## The maximum atomic spin moments of crystals that contain selenium

The following table contains the maximum atomic spin moments of 18 crystals that contain selenium. These values were obtained by calculation with r2SCAN+rVV10, run in VASP 6.6.1. The structures used here had previously been relaxed with PBE. The mean atomic mass given in the table was not a result of the calculations but followed from the chemical formula.

\begin{tabular}{lrr}
\hline
crystal & mean atomic mass (u) & max. spin moment of an atom (μB) \\
\hline
Rb4MoSe2S2 (Cmm2) & 73.3 & 1.51 \\
VMoSe4 (Cmmm) & 77.1 & 1.38 \\
Mn2TeSe (P3m1) & 79.1 & 4.51 \\
TiV2WSe8 (C2/m) & 80.4 & 1.77 \\
MnCdSe2 (P3m1) & 81.3 & 4.46 \\
Mn2Bi2Se2O3 (I4/mmm) & 81.5 & 4.36 \\
BaVSe3 (P6\_3/mmc) & 85.0 & 1.55 \\
CdNiAg3Se4 (P-43m) & 90.1 & 0.98 \\
HfVSe4 (P4/mmm) & 90.9 & 2.06 \\
TaVSe4 (Cmmm) & 91.3 & 1.94 \\
TaCrSe4 (Cmmm) & 91.5 & 2.97 \\
BaV2PbSe6 (P-6m2) & 92.0 & 1.56 \\
TaFeSe4 (Cmmm) & 92.1 & 2.98 \\
PtMoSe4 (Cmmm) & 101.2 & 1.21 \\
CrAuSe2 (P-3m1) & 101.7 & 3.37 \\
Eu2SeS (R-3m) & 103.7 & 6.53 \\
CdNiAu3Se4 (P-43m) & 119.8 & 0.90 \\
Eu2TeSe (R-3m) & 127.6 & 6.55 \\
\hline
\end{tabular}

Within this table, the maximum atomic spin moment showed no consistent dependence on the mean atomic mass. For CrAuSe2 and Eu2SeS, the mean atomic mass was close (101.7 u and 103.7 u), whereas the maximum atomic spin moment was not: 3.37 μB for CrAuSe2 and 6.53 μB for Eu2SeS. No crystal in the table exceeded Eu2TeSe in maximum atomic spin moment (6.55 μB), and none fell below CdNiAu3Se4 (0.90 μB).